**Results for crystals of space group P2_1/c: minimum optical phonon frequency, mean nearest-neighbour distance and maximum zone-centre phonon frequency without LO shift**

We look at 9 crystals of space group P2_1/c in this table. The minimum optical phonon frequency, mean nearest-neighbour distance and maximum zone-centre phonon frequency without LO shift were calculated with PBE, using VASP.

| crystal | min. optical phonon at Γ (cm⁻¹) | mean nearest-neighbour distance (Å) | max. phonon at Γ, no LO shift (cm⁻¹) |
|---|---|---|---|
| CdSb4 | 14 | 2.8771 | 168.61 |
| HgSb4 | 18 | 2.8399 | 163.27 |
| SrMgTe4 | 20 | 2.9213 | 207.57 |
| FeTeS | 38 | 2.3947 | 336.38 |
| AgO | 53 | 2.0731 | 518.39 |
| RuSb4 | 55 | 2.6786 | 191.40 |
| YTaO4 | 55 | 2.0268 | 838.74 |
| ZrO2 | 101 | 2.0952 | 722.82 |
| SiGeO4 | 191 | 1.7974 | 844.99 |

The largest mean nearest-neighbour distance belongs to SrMgTe4 (2.9213 Å). The smallest mean nearest-neighbour distance belongs to SiGeO4 (1.7974 Å). Crystals with a higher maximum zone-centre phonon frequency without LO shift tend to have a smaller mean nearest-neighbour distance. Take SrMgTe4 and HgSb4. The maximum zone-centre phonon frequency without LO shift of SrMgTe4 is higher, 207.57 cm⁻¹ against 163.27 cm⁻¹. But its mean nearest-neighbour distance is larger, 2.9213 Å against 2.8399 Å.